Values of volume per atom and Young's modulus for crystals of the Cu3Au type that contain rhodium

Each of the 11 crystals of the Cu3Au type that contain rhodium below is given with its volume per atom and Young's modulus. These were calculated with PBEsol in Quantum ESPRESSO 7.5.

```
crystal	volume per atom (Å³)	Young's modulus (GPa)
VRh3	13.3	445
RhRu3	13.4	542
Rh3Ru	13.5	473
Rh3Ir	13.6	481
Al3Rh	14.2	138
NbRh3	14.2	415
TaRh3	14.2	432
AgRh3	14.3	256
Pd3Rh	14.3	212
ScRh3	14.5	246
HfRh3	14.7	324
```

Where the Young's modulus is higher, the volume per atom is mostly smaller. Not every pair fits. For HfRh3 the Young's modulus is 324 GPa, for Al3Rh it is 138 GPa, so HfRh3 has the higher Young's modulus. Its volume per atom, 14.7 Å³, is still larger than that of Al3Rh, 14.2 Å³. At 14.7 Å³, the volume per atom of HfRh3 is the largest here. The volume per atom of VRh3, 13.3 Å³, is the smallest.